For 10 crystals that contain antimony, the band gaps were calculated with vdW-DF-cx in Quantum ESPRESSO. The values are given below. Prior to these calculations, all structures had been relaxed with PBEsol. The mean atomic mass requires no calculation beyond the formula.

<table>
<tr><th>crystal</th><th>mean atomic mass (u)</th><th>band gap (eV)</th></tr>
<tr><td>Al2InSbAs2 (Imm2)</td><td>73</td><td>0.53</td></tr>
<tr><td>Al2BSbAs2 (Imm2)</td><td>56</td><td>0.82</td></tr>
<tr><td>AlIn3Sb2P2 (R3m)</td><td>85</td><td>0.00</td></tr>
<tr><td>AlIn3SbAs3 (Pmm2)</td><td>90</td><td>0.00</td></tr>
<tr><td>AlIn3SbN3 (Pmm2)</td><td>67</td><td>0.00</td></tr>
<tr><td>BiSb (P2/c)</td><td>165</td><td>0.00</td></tr>
<tr><td>AlIn3SbP3 (Pmm2)</td><td>73</td><td>0.44</td></tr>
<tr><td>SnPbSbCl (R3m)</td><td>121</td><td>0.00</td></tr>
<tr><td>Al2GaSbAs2 (Imm2)</td><td>66</td><td>1.05</td></tr>
<tr><td>Na3SbS4 (I-43m)</td><td>40</td><td>1.85</td></tr>
</table>

With only one element changing down its group, the band gap still shows no consistent direction: AlIn3SbN3 0.00 eV, AlIn3SbP3 0.44 eV, AlIn3SbAs3 0.00 eV. Crystals with a larger band gap mostly have a lower mean atomic mass. An exception is Al2InSbAs2: its band gap is larger than that of AlIn3SbN3 (0.53 eV against 0.00 eV), yet its mean atomic mass is higher (73 u against 67 u). Split by whether they contain indium, the crystals give mean band gaps of 0.19 eV (5 crystals) and 0.74 eV (the rest).